For 12 crystals of space group P4/nmm we compute the volume per atom and density with MS2, using VASP, and collect the results in the table below. The mean atomic mass does not come from the calculations. It follows directly from the formula.

```
crystal  volume per atom (Å³)  mean atomic mass (u)  density (g/cm³)
CuW                     13.65                123.69           15.047
WMo                     15.51                139.90           14.979
TaMo                    16.47                138.45           13.957
PtSi                    14.24                111.58           13.009
AgMo                    16.32                101.91           10.370
CuBiTeO                 18.95                104.03            9.116
MgInBi                  27.68                116.03            6.962
WO3                     14.00                 57.96            6.873
TiCu                    13.95                 55.71            6.630
WSe3                    35.09                105.19            4.978
KMgBi                   33.70                 90.79            4.474
NaMgSb                  27.05                 56.35            3.459
```

As a rule, though not without exception, the crystals with the higher mean atomic mass also show the higher density. Compare MgInBi with AgMo. The mean atomic mass of MgInBi is higher (116.03 u against 101.91 u), while its density is lower (6.962 g/cm³ against 10.370 g/cm³).

MgInBi is less dense than AgMo even though its atoms are heavier. The reason lies in the room they take up: the volume per atom is 27.68 Å³ for MgInBi against 16.32 Å³ for AgMo, and density is mean atomic mass divided by volume per atom. Another exception involves WSe3 and WO3. Although WSe3 has the higher mean atomic mass of the two, 105.19 u compared with 57.96 u, its density (4.978 g/cm³) is lower than that of WO3 (6.873 g/cm³). What makes WSe3 less dense than WO3, in spite of its heavier atoms, is the volume per atom. It amounts to 35.09 Å³ for WSe3 and to 14.00 Å³ for WO3. Averaged over the 3 crystals that contain magnesium, the density is 4.965 g/cm³. For the rest of the table it is 10.551 g/cm³.